## Crystals of space group I4/mmm that contain oxygen: volume per atom, band gap and density

This table covers 13 crystals of space group I4/mmm that contain oxygen and gives volume per atom, band gap and density for each. The values come from LDA calculations run in SIESTA.

| crystal | volume per atom (Å³) | band gap (eV) | density (g/cm³) |
|---|---|---|---|
| V2O5 | 14.8 | 0.000 | 2.9 |
| Nb2O5 | 18.5 | 0.845 | 3.4 |
| SrO2 | 13.2 | 2.580 | 5.0 |
| Ca2In2O5 | 14.2 | 0.000 | 5.1 |
| Sr2ZrO4 | 14.8 | 3.095 | 5.3 |
| Ba4As2O | 31.1 | 0.643 | 5.4 |
| Sr2CuI2O2 | 21.5 | 0.000 | 5.8 |
| BaO2 | 15.7 | 1.992 | 6.0 |
| Sr3Ru2Br2O5 | 16.1 | 0.000 | 6.1 |
| Re2MoO9 | 13.1 | 0.000 | 6.5 |
| Ba2HfO4 | 16.0 | 3.360 | 7.7 |
| HfTa2O6 | 10.1 | 0.000 | 11.7 |
| Au2SeO2 | 14.2 | 0.000 | 11.8 |

The density does not follow the volume per atom in any clear way. To find the density, take the mean atomic mass in u, divide by the volume per atom in Å³, and multiply by 1.6605. The unit is then g/cm³. The mean volume per atom is 20.9 Å³ for the 3 crystals that contain barium, and 15.1 Å³ for the rest. Measured band gaps are usually larger than those from LDA.